Density of states near the Fermi level and maximum atomic spin moment calculated for point defects in crystals that contain tungsten

The following table reports calculated density of states near the Fermi level and maximum atomic spin moment for 13 point defects in crystals that contain tungsten, obtained with rev-vdW-DF2 in VASP.

\begin{tabular}{lrrrr}
\hline
crystal & crystal structure & defect & DOS within 0.4 eV of the Fermi level (states/eV per atom) & max. spin moment of an atom (μB) \\
\hline
VWS4 & P-6m2 & S vacancy (next to 3 W), cell of 23 atoms & 0.379 & 0.670 \\
NbWTe2S2 & P-6m2 & Fe-doped, cell of 24 atoms & 0.523 & 0.671 \\
VWSe2S2 & P3m1 & P-doped, cell of 24 atoms & 0.435 & 0.705 \\
VWTe2S2 & P-6m2 & Sb-doped, cell of 24 atoms & 0.533 & 0.879 \\
NbWTe2Se2 & P3m1 & 16.7\% V & 0.448 & 1.100 \\
TaW3Se8 & P-6m2 & Fe-doped, cell of 36 atoms & 0.345 & 1.319 \\
NbW2MoS8 & Pmm2 & Fe-doped, cell of 24 atoms & 0.402 & 1.365 \\
ZrWTe2Se2 & P3m1 & V-doped, cell of 24 atoms & 0.417 & 1.449 \\
TaWTeSe3 & P3m1 & Fe-doped, cell of 24 atoms & 0.490 & 1.513 \\
TaWTe4 & P-6m2 & Fe-doped, cell of 24 atoms & 0.557 & 1.557 \\
PtWTeS3 & P3m1 & Fe-doped, cell of 24 atoms & 0.600 & 1.660 \\
HfWSe2S2 & P3m1 & Cr-doped, cell of 24 atoms & 0.207 & 2.076 \\
CrWTe4 & P-6m2 & Te interstitial, cell of 25 atoms & 0.322 & 2.123 \\
\hline
\end{tabular}

The maximum atomic spin moment ranges from 0.670 μB for the S vacancy in VWS4 to 2.123 μB for the Te interstitial in CrWTe4. We find no evident connection between the maximum atomic spin moment and the density of states near the Fermi level for this set of crystals. For the 3 crystals that contain vanadium, we obtain a mean maximum atomic spin moment of 0.751 μB, while the rest average 1.483 μB.